## Crystals that contain germanium: maximum zone-centre phonon frequency without LO shift, elastic constant C44 and elastic constant C12

This table gives the maximum zone-centre phonon frequency without LO shift, elastic constant C44 and elastic constant C12 of 7 crystals that contain germanium. The values come from MACE-MPA-0 calculations run in MACE.

```
crystal     structure  max. phonon at Γ, no LO shift (cm⁻¹)  C44 (GPa)  C12 (GPa)
CdAu2Pt2Ge      P-6m2                                177.28        4.1     140.74
LiMgGa2Ge2       P3m1                                207.97       16.3      59.15
MnNiAuGe        F-43m                                173.15       20.0     137.60
GeSn         wurtzite                                190.05       20.6      41.52
Ge4Pb           I-4m2                                241.03       26.7      24.31
NbRh6Ge6       P6/mmm                                300.35       51.3     134.49
NiWGe          P4/nmm                                308.49       56.9     262.15
```

- A higher maximum zone-centre phonon frequency without LO shift tends to go with a higher elastic constant C44. The rule does not hold for every pair.
- Against the trend, the elastic constant C44 of CdAu2Pt2Ge is lower than that of MnNiAuGe, at 4.1 GPa against 20.0 GPa. This holds although the maximum zone-centre phonon frequency without LO shift of CdAu2Pt2Ge is higher, at 177.28 cm⁻¹ against 173.15 cm⁻¹.
- NiWGe has the highest maximum zone-centre phonon frequency without LO shift, with 308.49 cm⁻¹. MnNiAuGe has the lowest, with 173.15 cm⁻¹.